### Effective hole mass, effective electron mass and minimum direct gap for crystals that contain silicon

For 10 crystals that contain silicon, the effective hole mass, effective electron mass and minimum direct gap were calculated in VASP at the PBE level and are listed in the table. The geometries used here were relaxed with PBEsol in a separate step.

| crystal | structure | hole mass (mₑ) | electron mass (mₑ) | minimum direct gap (eV) |
|---|---|---|---|---|
| Si7Ge | R3m | 0.21 | 0.27 | 1.325 |
| SiGeO4 | P2_1 | 2.77 | 0.57 | 3.973 |
| SiSn3O8 | C2 | 2.32 | 0.29 | 2.096 |
| Si2GeSnO8 | Pm | 1.42 | 0.33 | 2.369 |
| Na2Si2O5 | I4_1/a | 5.77 | 0.52 | 4.174 |
| Cs2Ag2SiGeO6 | C2 | 1.16 | 0.42 | 1.701 |
| SiGeSn2O8 | Pmmm | 1.70 | 0.23 | 1.173 |
| ZnSiN2 | P3m1 | 0.64 | 0.24 | 0.753 |
| Si2GeSnO8 | C2 | 3.40 | 0.58 | 3.417 |
| Cs2SiI3Cl3 | R3m | 0.67 | 0.39 | 1.101 |

Across the table the effective electron mass ranges from 0.23 mₑ for SiGeSn2O8 to 0.58 mₑ for Si2GeSnO8 (C2). The minimum direct gap mostly follows the effective electron mass. A crystal whose effective electron mass is larger usually also has a larger minimum direct gap.

Compare Cs2Ag2SiGeO6 and Si2GeSnO8 (Pm): the effective electron mass of Cs2Ag2SiGeO6 is larger (0.42 mₑ against 0.33 mₑ), while its minimum direct gap of 1.701 eV is smaller than the 2.369 eV of Si2GeSnO8 (Pm). Si2GeSnO8 (C2) and Na2Si2O5 form a further exception. Si2GeSnO8 (C2)'s effective electron mass is larger, at 0.58 mₑ against 0.52 mₑ, and still its minimum direct gap is smaller: 3.417 eV against 4.174 eV for Na2Si2O5. The mean effective electron mass is 0.42 mₑ for the 7 crystals that contain oxygen and 0.30 mₑ for all others.